We consider 7 crystals that contain tin. Their effective electron mass, formation energy and effective hole mass, given in the table, are results of r2SCAN calculations carried out in GPAW.

```
crystal     structure  electron mass (mₑ)  formation energy (eV/atom)  hole mass (mₑ)
Y4Hf3SnO14       R-3m                 0.7                      −3.598            1.12
HfSi2SnO8          Cm                 0.4                      −2.659            2.16
Li2ZnSnS4         I-4                 0.4                      −1.073            0.59
Ge2SnTe2Se       P3m1                 0.2                      −0.153            0.20
Si5SnC6            Pm                 0.3                      −0.077            0.55
Ge3Sn3N8           C2                 0.1                       0.086            1.53
Si9Ge2Sn         Fmm2                 0.2                       0.154            0.24
```

The formation energy ranges from −3.598 eV/atom for Y4Hf3SnO14 to 0.154 eV/atom for Si9Ge2Sn. On the whole, crystals with a higher formation energy have a smaller effective electron mass. The tendency does not hold in every case. Compare Si5SnC6 and Ge2SnTe2Se: the former has the higher formation energy (−0.077 eV/atom against −0.153 eV/atom), but its effective electron mass is larger (0.3 mₑ against 0.2 mₑ).